For 15 crystals that contain oxygen, mean nearest-neighbour distance, static permittivity and electronic permittivity were calculated with PBEsol, using Quantum ESPRESSO. The table gives the results.

```
crystal             mean nearest-neighbour distance (Å)  static relative permittivity  electronic relative permittivity
RbScO2 (R-3m)                                     2.315                          18.9                               4.1
Ba2ZrSnO6 (Fm-3m)                                 2.246                          26.4                               4.7
KBaZrNbO6 (F-43m)                                 2.185                         124.2                               5.4
Mg3ZnO4 (Pmmm)                                    2.105                          13.1                               3.7
CsCuO2 (Cmcm)                                     2.092                           7.3                               3.9
Zr3HfO8 (P-42m)                                   2.071                          52.1                               5.4
AgNbO3 (R3c)                                      1.993                          61.7                               7.2
MgTa2O6 (P4_2/mnm)                                1.984                          30.2                               5.1
MgZnO2 (Cm)                                       1.967                           7.6                               3.8
NaLiNb2O6 (R3)                                    1.964                          40.4                               5.3
AlGaO3 (R32)                                      1.895                          12.8                               3.8
ScAl3O6 (P-3m1)                                   1.893                          14.7                               3.7
SiGeN2O (Cm)                                      1.712                           6.9                               3.7
GaHO2 (Pnma)                                      1.387                          11.4                               3.8
InH3O3 (P6_3/m)                                   1.167                           6.6                               3.3
```

The static permittivity ranges from 6.6 for InH3O3 to 124.2 for KBaZrNbO6. Mostly, the static permittivity is higher in crystals whose electronic permittivity is higher. CsCuO2 and ScAl3O6 go against this. CsCuO2 has the higher electronic permittivity (3.9 against 3.7), yet its static permittivity is lower: 7.3 against 14.7. Split the table into the 3 crystals that contain niobium and the rest. The mean static permittivity is 75.4 in the first group and 17.3 in the second. Similar electronic permittivity does not mean similar static permittivity. For KBaZrNbO6 and NaLiNb2O6, the electronic permittivity is 5.4 and 5.3, the static permittivity 124.2 and 40.4. Some of these crystals exist only on paper. Calculations like these cannot tell which of them can be made.